The table below lists the minimum optical phonon frequency, shear modulus and longitudinal speed of sound of 17 crystals that contain oxygen, all calculated with SevenNet-0 in SevenNet 0.13.0.

```json
[
  {"crystal": "Li8GePbO8", "structure": "Amm2", "min. optical phonon at Γ (cm⁻¹)": 81, "shear modulus (GPa)": 35.15, "longitudinal speed of sound (km/s)": 5.35},
  {"crystal": "HfSi2GeO8", "structure": "C2/m", "min. optical phonon at Γ (cm⁻¹)": 104, "shear modulus (GPa)": 132.52, "longitudinal speed of sound (km/s)": 8.18},
  {"crystal": "Ti2AlO5", "structure": "Cmcm", "min. optical phonon at Γ (cm⁻¹)": 118, "shear modulus (GPa)": 59.44, "longitudinal speed of sound (km/s)": 8.25},
  {"crystal": "In2Cd3GeO8", "structure": "Cm", "min. optical phonon at Γ (cm⁻¹)": 47, "shear modulus (GPa)": 27.35, "longitudinal speed of sound (km/s)": 4.78},
  {"crystal": "LaGdO3", "structure": "P3m1", "min. optical phonon at Γ (cm⁻¹)": 92, "shear modulus (GPa)": 28.67, "longitudinal speed of sound (km/s)": 4.60},
  {"crystal": "La2LuY3O9", "structure": "Cm", "min. optical phonon at Γ (cm⁻¹)": 60, "shear modulus (GPa)": 46.54, "longitudinal speed of sound (km/s)": 5.37},
  {"crystal": "GdGaO3", "structure": "C2/m", "min. optical phonon at Γ (cm⁻¹)": 86, "shear modulus (GPa)": 40.02, "longitudinal speed of sound (km/s)": 5.42},
  {"crystal": "CrFeO3", "structure": "R3c", "min. optical phonon at Γ (cm⁻¹)": 159, "shear modulus (GPa)": 65.18, "longitudinal speed of sound (km/s)": 6.92},
  {"crystal": "MgPdO2", "structure": "Pmna", "min. optical phonon at Γ (cm⁻¹)": 103, "shear modulus (GPa)": 29.72, "longitudinal speed of sound (km/s)": 5.45},
  {"crystal": "ZrHfSiGeO8", "structure": "I-4m2", "min. optical phonon at Γ (cm⁻¹)": 120, "shear modulus (GPa)": 85.73, "longitudinal speed of sound (km/s)": 7.27},
  {"crystal": "BiSbO4", "structure": "P2_1/c", "min. optical phonon at Γ (cm⁻¹)": 39, "shear modulus (GPa)": 31.60, "longitudinal speed of sound (km/s)": 4.14},
  {"crystal": "Os2As2O7", "structure": "Fd-3m", "min. optical phonon at Γ (cm⁻¹)": -286, "shear modulus (GPa)": 83.78, "longitudinal speed of sound (km/s)": 6.48},
  {"crystal": "LaScAl2O6", "structure": "P-3m1", "min. optical phonon at Γ (cm⁻¹)": 107, "shear modulus (GPa)": 63.53, "longitudinal speed of sound (km/s)": 7.27},
  {"crystal": "Mg2SiGeO6", "structure": "R3", "min. optical phonon at Γ (cm⁻¹)": 223, "shear modulus (GPa)": 93.73, "longitudinal speed of sound (km/s)": 8.42},
  {"crystal": "Zr3Hf2O10", "structure": "C2/m", "min. optical phonon at Γ (cm⁻¹)": 93, "shear modulus (GPa)": 98.10, "longitudinal speed of sound (km/s)": 6.81},
  {"crystal": "LuYSi2O7", "structure": "C2", "min. optical phonon at Γ (cm⁻¹)": 98, "shear modulus (GPa)": 59.73, "longitudinal speed of sound (km/s)": 6.66},
  {"crystal": "Li2TaBiO6", "structure": "R3", "min. optical phonon at Γ (cm⁻¹)": 130, "shear modulus (GPa)": 61.17, "longitudinal speed of sound (km/s)": 4.87}
]
```

Mg2SiGeO6 shows the highest longitudinal speed of sound in this set, 8.42 km/s, and BiSbO4 the lowest, 4.14 km/s. Sorting the table by shear modulus shows the longitudinal speed of sound mostly rising with it, so crystals with a higher shear modulus usually have a higher longitudinal speed of sound. Os2As2O7 and Ti2AlO5 break the pattern: Os2As2O7 has the higher shear modulus of the two (83.78 GPa versus 59.44 GPa), and still its longitudinal speed of sound (6.48 km/s) is lower than that of Ti2AlO5 (8.25 km/s).

In the phonon table, frequencies are listed with a negative sign when they are imaginary, and any such entry means the structure is not stable in the form given here.